Computed electron affinity, minimum direct gap and ionisation energy for a set of films that contain oxygen

The table below lists the electron affinity, minimum direct gap and ionisation energy of 9 films that contain oxygen, all calculated with vdW-DF-C09 in SIESTA 5.4.2. The structures themselves come from an earlier relaxation with r2SCAN.

| crystal | crystal structure | film | electron affinity (eV) | minimum direct gap (eV) | ionisation energy (eV) |
|---|---|---|---|---|---|
| TaAlO4(110) | I4_1md | 6.9 Å | 4.67 | 3.280 | 8.0 |
| HfSiO4(110) | I4_1/amd | 9.3 Å | 3.41 | 4.435 | 7.8 |
| HfSnO4(010) | Pnc2 | 7.3 Å | 5.30 | 2.310 | 7.6 |
| Li2TaNbO6(11-20) | R-3 | 5.2 Å | 3.48 | 3.329 | 6.8 |
| LiInSi2O6(001) | C2/c | 10.1 Å | 4.55 | 1.476 | 6.0 |
| SrHfO3(100) | Pnma | 11.6 Å | 1.84 | 3.775 | 5.6 |
| MgO(11-20) | wurtzite | 9.9 Å | 2.28 | 3.197 | 5.5 |
| CaLaAlO4(100) | I4mm | 7.4 Å | 1.23 | 3.678 | 4.8 |
| Y2HfO5(001) | Cmcm | 16.1 Å | 0.88 | 3.570 | 4.3 |

The highest ionisation energy in the table belongs to TaAlO4(110), at 8.0 eV, and the lowest ionisation energy to Y2HfO5(001), at 4.3 eV. Where the ionisation energy is higher, the electron affinity is usually larger too. One pair that goes against it is HfSiO4(110) and LiInSi2O6(001). Although HfSiO4(110) has the higher ionisation energy, 7.8 eV compared with 6.0 eV, its electron affinity of 3.41 eV is smaller than the 4.55 eV of LiInSi2O6(001).